Each of the 9 films with (001) faces that contain indium below was calculated with PBEsol in GPAW, and the table gives the resulting surface energy and work function.

\begin{tabular}{lrrrr}
\hline
crystal & crystal structure & film & surface energy (J/m²) & work function (eV) \\
\hline
Sc2InN3(001) & Immm & 4.8 Å & 3.13 & 3.7 \\
In2Ni3Bi2(001) & C2/m & 15.4 Å & 0.71 & 4.0 \\
In4Au(001) & Ccce & 9.6 Å & 0.71 & 3.9 \\
GaInS3(001) & C2/m & 14.0 Å & 0.68 & 5.6 \\
In(001) & bcc & 7.4 Å & 0.49 & 4.1 \\
GaIn2(001) & I4/mmm & 12.6 Å & 0.46 & 4.2 \\
InAs(001) & rock salt & 14.1 Å & 0.46 & 4.6 \\
InBi(001) & P4/nmm & 4.9 Å & 0.30 & 4.6 \\
GaInBi2(001) & P-4m2 & 14.3 Å & 0.29 & 4.4 \\
\hline
\end{tabular}

In most cases a crystal whose work function is larger than another's has a surface energy that is lower. This does not hold for GaInS3(001) against GaInBi2(001). With 5.6 eV its work function is larger than the 4.4 eV of GaInBi2(001), but its surface energy is higher: 0.68 J/m² compared with 0.29 J/m². Of the crystals in the table, Sc2InN3(001) has the highest surface energy, 3.13 J/m², and GaInBi2(001) the lowest, 0.29 J/m².